# Crystals that contain oxygen: band gaps

The following table holds calculated values. It gives the band gaps for 13 crystals that contain oxygen. The calculations used revTPSS in VASP 6.6.1. The structures used here were not relaxed with the same method. Their relaxation had been done with PBE. Unlike the other columns, the mean atomic mass does not come from the calculations. It is read off the formula.

```
crystal	mean atomic mass (u)	band gap (eV)
Hf2Ag2O5 (P4/mmm)	72.5	0.000
HfO2 (P2_1/c)	70.2	4.032
BaTiSnPbO6 (Imm2)	60.7	2.555
ReWO6 (P4/mmm)	58.3	0.000
Cu7AgO4 (C2/m)	51.4	0.441
WMoO6 (P4/mmm)	47.0	0.219
Sn3PO4F3 (R3)	46.2	3.986
ZrHfGe2O8 (I-4)	45.2	3.991
HfTi2NbO8 (Pm)	41.3	0.000
SnSiO4 (P2_1)	35.1	3.234
Si2GeSnO8 (C2)	31.3	3.549
MnO2 (Pnma)	29.0	1.114
Mg3ZnO4 (Cmmm)	25.3	3.192
```

No clear link between the mean atomic mass and the band gap appears in this table.